**Crystals that contain silicon compared by mean nearest-neighbour distance and density of states near the Fermi level**

Below are the mean nearest-neighbour distance and density of states near the Fermi level of 14 crystals that contain silicon, all calculated in the unnamed code at the PBE level.

| crystal | structure | mean nearest-neighbour distance (Å) | DOS within 0.2 eV of the Fermi level (states/eV per atom) |
|---|---|---|---|
| TiSi2 | Fddd | 2.542 | 0.4 |
| Hf2TiNbSi4 | Pmmm | 2.663 | 0.6 |
| CoWSi4 | P4/mmm | 2.358 | 0.3 |
| TiPt2Si | Pmc2_1 | 2.495 | 0.6 |
| Co2NiSi6 | P-3m1 | 2.304 | 0.2 |
| WMoSi2Ge2 | Amm2 | 2.646 | 0.2 |
| ZnSiSb2 | R3m | 2.612 | 0.2 |
| ZrHfSi2 | Pmc2_1 | 2.601 | 0.2 |
| Zn3Ag3Si2 | Pmm2 | 2.757 | 0.4 |
| ZrTi3Si4 | Pm | 2.518 | 0.3 |
| Zr2TiNiSi4 | Pm | 2.506 | 0.5 |
| Zr2NbVSi4 | Pmmm | 2.608 | 0.5 |
| TiVSi4 | Amm2 | 2.485 | 0.5 |
| Ni4Si3Ge | Pm | 2.303 | 0.3 |

The mean nearest-neighbour distance ranges from 2.303 Å for Ni4Si3Ge to 2.757 Å for Zn3Ag3Si2. Here mean nearest-neighbour distance and density of states near the Fermi level vary without a clear connection. Whether every crystal here can be made is not shown by such calculations, and some exist only on paper.